The table lists density and volume per atom for 13 crystals of space group Pnnm, calculated at the MACE-MPA-0 level with MACE. Mean atomic masses are taken from the formulas, not from the calculations.

```
crystal   mean atomic mass (u)  density (g/cm³)  volume per atom (Å³)
MgB2C2                    14.0              2.5                  9.13
FeB4                      19.8              4.7                  7.04
FeS2                      40.0              5.0                 13.34
Co2C                      43.3              7.9                  9.15
RuP2                      54.3              6.1                 14.73
Nb2C                      65.9              7.8                 14.03
Sr2LiGe3                  66.7              4.4                 25.45
FeAs2                     68.6              7.6                 14.89
NiAs2                     69.5              6.9                 16.63
RuAs2                     83.6              8.1                 17.10
OsP2                      84.1              9.4                 14.83
RuSe2                     86.3              7.6                 18.89
MoSb2                    113.2              7.9                 23.73
```

In general, the density is higher where the mean atomic mass is higher. Compare NiAs2 with Co2C: the mean atomic mass is 69.5 u against 43.3 u, while the density is 6.9 g/cm³ against 7.9 g/cm³, so the density of NiAs2 is lower despite its higher mean atomic mass. The lower density of NiAs2 compared with Co2C comes from looser packing, not from lighter atoms. The volume per atom is 16.63 Å³ against 9.15 Å³, which outweighs the heavier atoms of NiAs2. With mean atomic masses of 65.9 u and 66.7 u, Nb2C and Sr2LiGe3 are almost alike in mean atomic mass, yet their densities differ clearly: 7.8 g/cm³ against 4.4 g/cm³.